**Calculated band gaps of crystals of space group C2/m that contain oxygen**

For 13 crystals of space group C2/m that contain oxygen, the band gaps were calculated with LAK, using VASP. The results are given in the table below. Prior to the calculations, each crystal structure had been relaxed with r2SCAN. The mean atomic mass follows from the chemical formula alone and is not a result of the calculations.

\begin{tabular}{lrr}
\hline
crystal & band gap (eV) & mean atomic mass (u) \\
\hline
GaInAu2O4 & 0.415 & 80.3 \\
HfO2 & 5.697 & 70.2 \\
FeRuBi2O6 & 0.000 & 67.1 \\
Ta2O5 & 3.832 & 63.1 \\
Ba2LaNbO6 & 3.736 & 60.2 \\
HfMoN2O2 & 1.112 & 55.7 \\
Ag2Sb8O21 & 0.000 & 49.2 \\
Ca2HfSnO6 & 5.126 & 47.3 \\
SiSn3O8 & 2.481 & 42.7 \\
Nb8Ag2O21 & 2.108 & 41.8 \\
ZrO2 & 5.035 & 41.1 \\
TiO2 & 3.365 & 26.6 \\
CaH2CClO3 & 4.151 & 17.2 \\
\hline
\end{tabular}

The mean atomic mass and the band gap show no clear relation in this table.